Calculated shear modulus and density of crystals that contain copper

For 10 crystals that contain copper, we calculated the shear modulus and density with PET-MAD-S 1.6, using UPET, and collect the results in the following table.

| crystal | shear modulus (GPa) | density (g/cm³) |
|---|---|---|
| Sc4CuAu3 (Im-3m) | 40 | 9.125 |
| ZrHf2TiCu4Si8 (I4mm) | 88 | 6.836 |
| GaCuTe2 (R3m) | 23 | 5.844 |
| Cu4I3Br (P-43m) | 14 | 5.695 |
| Cu2RuMo (P4/mmm) | 40 | 10.155 |
| CuSe (zinc blende) | 17 | 5.904 |
| CuAg3Br4 (P-43m) | 3 | 5.197 |
| CuIrGe2 (Pnnm) | 71 | 10.552 |
| Cu6MoSnS8 (Pm) | 25 | 4.712 |
| CuAsN2 (P1) | 48 | 5.926 |

Looking down the table, one sees that the density mostly follows the shear modulus: crystals with a higher shear modulus usually have a higher density. A comparison of ZrHf2TiCu4Si8 with Cu2RuMo runs against this tendency: ZrHf2TiCu4Si8 has a higher shear modulus (88 GPa against 40 GPa), and yet its density, 6.836 g/cm³, is lower than the 10.155 g/cm³ of Cu2RuMo. The density is highest for CuIrGe2 (10.552 g/cm³) and lowest for Cu6MoSnS8 (4.712 g/cm³).